**Crystals that contain copper compared by density of states near the Fermi level and Fermi velocity**

For 19 crystals that contain copper, the density of states near the Fermi level and Fermi velocity were calculated with LDA, using VASP. The results are collected in the table that follows. The atomic positions and cell shapes come from a prior relaxation at the PBEsol level. Mean atomic masses follow from the chemical formulas and are therefore not computed quantities.

```
crystal,mean atomic mass (u),DOS within 0.2 eV of the Fermi level (states/eV per atom),mean Fermi velocity (×10⁵ m/s)
CoNiCuRu (I-4m2),70.6,1.4,2.1
CuPd3 (I4/mmm),95.7,1.3,2.5
CoCuAg2 (P4mm),84.6,0.9,2.8
MgCuO2 (P-6m2),30.0,0.5,2.9
AlCoCu (half-Heusler),49.8,0.9,3.0
CoCu2 (I4/mmm),62.0,0.9,3.3
Cu2Ru (Immm),76.1,1.0,3.7
TiCu (P4/nmm),55.7,0.6,3.9
InCuSeS (R3m),72.3,0.5,4.3
ZnCuSe2 (R3m),71.7,0.5,4.6
CuMo (P4/mmm),79.7,0.7,5.8
Al2CuPt (P2/m),78.1,0.3,7.4
Al2NiCu (P4/mmm),44.1,0.2,9.4
MgCuSn (half-Heusler),68.9,0.3,10.1
CuAu (P4/mmm),130.3,0.3,10.9
CuAuSn2 (P-3m1),124.5,0.3,11.4
Al2Cu (antifluorite),39.2,0.3,11.5
CuAu2 (P-3m1),152.5,0.3,11.5
AlGaCu (half-Heusler),53.4,0.3,11.7
```

The Fermi velocity ranges from 2.1 ×10⁵ m/s for CoNiCuRu to 11.7 ×10⁵ m/s for AlGaCu. Broadly speaking, density of states near the Fermi level and Fermi velocity move in opposite directions in this table. The tendency does not hold everywhere. For Al2Cu, the density of states near the Fermi level is 0.3 states/eV per atom, above the 0.2 states/eV per atom of Al2NiCu, but the Fermi velocity of Al2Cu, 11.5 ×10⁵ m/s, is higher than that of Al2NiCu, 9.4 ×10⁵ m/s.